**Point defects in crystals that contain bismuth: defect formation energy and maximum gap near the Fermi level**

The table below lists the defect formation energy and maximum gap near the Fermi level of 9 point defects in crystals that contain bismuth, calculated with PBE in VASP.

```
crystal	crystal structure	defect	defect formation energy (eV)	max. gap near the Fermi level (eV)
AgBiS2	R-3m	Bi-on-Ag antisite, cell of 28 atoms	1.17	0.626
Mg6BiSbAs2	Fmm2	Mg vacancy (10-fold site), cell of 29 atoms	1.03	0.310
BiSbTe3	–	Te vacancy (next to 3 Bi and 3 Sb), sheet, cell of 34 atoms	1.57	0.577
InBi2SbTe3Se3	–	Se-on-Te antisite (next to 1 Bi and 2 In), sheet, cell of 20 atoms	-0.30	0.644
LiBiSe2	R-3m	Se-on-Bi antisite, cell of 28 atoms	2.58	0.730
Ca4BiPO	I4mm	O vacancy, cell of 34 atoms	6.35	0.537
GeBi2Te2Se2	–	Te vacancy (6-fold site), sheet, cell of 27 atoms	1.39	0.202
AgBiAsI	R3m	I-on-Bi antisite, cell of 28 atoms	0.55	0.211
TlBiS2	R-3m	Bi-on-Tl antisite, +1.5% biaxial strain in the (0001) plane, cell of 28 atoms	1.05	0.565
```

The highest defect formation energy in the table was found for the O vacancy in Ca4BiPO, at 6.35 eV. The lowest defect formation energy was that of the Se-on-Te antisite in InBi2SbTe3Se3, at −0.30 eV. The defect formation energy did not follow the maximum gap near the Fermi level in any clear way here. We considered neutral defects only, with energies given for exchange of atoms with the pure elements.